Calculated band gap, linear thermal expansion coefficient at 300 K and elastic constant C44 of crystals of three elements

The data set covers 12 crystals of three elements. For each of them the band gap, linear thermal expansion coefficient at 300 K and elastic constant C44 were calculated in VASP 6.6.1 with LDA, and the results are listed in the table.

```
crystal     structure  band gap (eV)  linear thermal expansion at 300 K (×10⁻⁶/K)  C44 (GPa)
ZrPtSi   half-Heusler           1.43                                         6.13         80
ZnCdTe2         P-4m2           0.84                                         6.27         26
TiNbRu2       Heusler           0.00                                         7.36         85
MgPtSb   half-Heusler           0.00                                        10.82         42
LiGa2Ir       Heusler           0.00                                        12.22         91
MgNiSb   half-Heusler           0.00                                        12.51         51
LiPd2Sn       Heusler           0.00                                        12.92         65
LiGa2Rh       Heusler           0.00                                        13.84         90
LiAlCu2       Heusler           0.00                                        16.85         91
Li2MgIn       Heusler           0.00                                        30.04         48
Li2MgPb       Heusler           0.00                                        30.87         43
Li2MgTl       Heusler           0.00                                        33.80         43
```

The linear thermal expansion coefficient at 300 K is largest for Li2MgTl, with 33.80 ×10⁻⁶/K, and smallest for ZrPtSi, with 6.13 ×10⁻⁶/K. In general, the linear thermal expansion coefficient at 300 K runs against the band gap: where the band gap is larger, the linear thermal expansion coefficient at 300 K is usually smaller. The mean linear thermal expansion coefficient at 300 K is 21.51 ×10⁻⁶/K among the 7 crystals that contain lithium and 8.62 ×10⁻⁶/K among the rest.